**Density, band gap and mean nearest-neighbour distance of crystals of space group P-4m2 that contain tin**

Using VASP 6.6.1 with SCAN, I obtained density, band gap and mean nearest-neighbour distance for 9 crystals of space group P-4m2 that contain tin. These are listed in the table. The mean atomic mass is given by the formula and was not part of the calculations.

| crystal | density (g/cm³) | band gap (eV) | mean atomic mass (u) | mean nearest-neighbour distance (Å) |
|---|---|---|---|---|
| SnC3 | 6.26 | 0.45 | 39 | 1.8029 |
| SiSnC2 | 5.49 | 1.38 | 43 | 1.9830 |
| HfSnO4 | 8.93 | 2.58 | 60 | 2.0238 |
| Si7Sn | 3.04 | 0.49 | 39 | 2.3879 |
| Si2GeSn | 4.25 | 0.39 | 62 | 2.4754 |
| SiGe2Sn | 4.90 | 0.20 | 73 | 2.4852 |
| Sc2Au2GeSn | 8.94 | 0.43 | 113 | 2.7202 |
| Y2Pt2GeSn | 9.27 | 0.00 | 127 | 2.7982 |
| GeSnPb2 | 7.21 | 0.00 | 151 | 2.8011 |

In most cases a larger mean nearest-neighbour distance goes along with a smaller band gap. HfSnO4 and SnC3 are an exception. HfSnO4 has the larger mean nearest-neighbour distance (2.0238 Å against 1.8029 Å). Yet its band gap is larger, at 2.58 eV against 0.45 eV. I separated the 5 crystals that contain germanium from the rest. Their mean band gap is 0.20 eV, that of the rest 1.23 eV.